In this exercise we examine 6 crystals that contain silver. The table reports their density of states at the Fermi level and formation energy, each calculated with PBE as implemented in Quantum ESPRESSO 7.5.

```
crystal   structure  DOS at the Fermi level (states/eV per atom)  formation energy (eV/atom)
CoAg           Cmmm                                          1.1                      0.4967
CoAg      CsCl type                                          1.1                      0.5612
Ni2AgSn     Heusler                                          0.6                     -0.0294
ScZn3Ag4      Im-3m                                          0.5                     -0.0360
ScCd3Ag4      Im-3m                                          0.5                     -0.0720
CoAg           R-3m                                          1.0                      0.4378
```

In most cases, the crystals whose formation energy is higher are also those whose density of states at the Fermi level is higher.